**Calculated net spin moment per atom and work function of films with (110) faces**

This table covers 11 films with (110) faces. The net spin moment per atom and work function shown for each were computed with PBE, and the runs were done in Quantum ESPRESSO 7.5.

\begin{tabular}{lrrrr}
\hline
crystal & crystal structure & film & net moment per atom (μB) & work function (eV) \\
\hline
Ti3SeO5(110) & – & 10 Å, Se at the surface & 0.03 & 5.487 \\
CoNiPt2(110) & Pmmm & 8.7 Å & 0.87 & 5.250 \\
CoSi(110) & – & 10 Å, Co at the surface & 0.20 & 4.830 \\
TiCo(110) & CsCl type & 6.3 Å & 0.03 & 4.162 \\
Fe3Ni2(110) & I4/mmm & 3.5 Å & 2.05 & 4.503 \\
FeCo2Si(110) & Heusler & 7.9 Å & 1.28 & 4.835 \\
MnFeNi4Si2(110) & – & 8 Å, Fe at the surface & 0.98 & 4.695 \\
Zr2Fe3Rh5(110) & – & 11 Å, Zr at the surface & 1.19 & 3.920 \\
HfCoSi(110) & half-Heusler & 8.2 Å & 0.00 & 3.764 \\
MnCo3(110) & Pmmm & 8.1 Å & 2.08 & 4.717 \\
Mn2ZnAl(110) & P4/mmm & 3.9 Å & 1.78 & 4.289 \\
\hline
\end{tabular}

Across the table, the work function does not follow the net spin moment per atom in any obvious way. The net spin moment per atom is largest for MnCo3(110), with 2.08 μB, and smallest for HfCoSi(110), with 0.00 μB.